# Computed band gap, ionisation energy and electron affinity for films with (100) faces that contain arsenic

We calculated the band gap, ionisation energy and electron affinity of 6 films with (100) faces that contain arsenic with PBEsol, using CP2K, and collect the results here. Structure relaxation had been done separately, with r2SCAN.

```
crystal        crystal structure   film  band gap (eV)  ionisation energy (eV)  electron affinity (eV)
Al2B3As5(100)                 C2  8.2 Å            0.8                     4.5                     3.7
BaCdAsF(100)              P4/nmm  8.8 Å            0.9                     3.5                     2.6
Ga2AsN(100)               Pmn2_1  5.4 Å            0.9                     5.1                     4.2
Ga3As2P(100)               I-4m2  8.0 Å            1.0                     5.1                     4.1
Ga5As3P2(100)               Imm2  7.9 Å            1.1                     5.0                     3.9
GaInAs2(100)              Pmn2_1  8.3 Å            1.2                     5.1                     3.9
```

The ionisation energy and the electron affinity tend to move in the same direction here, so crystals with a higher ionisation energy generally have a larger electron affinity.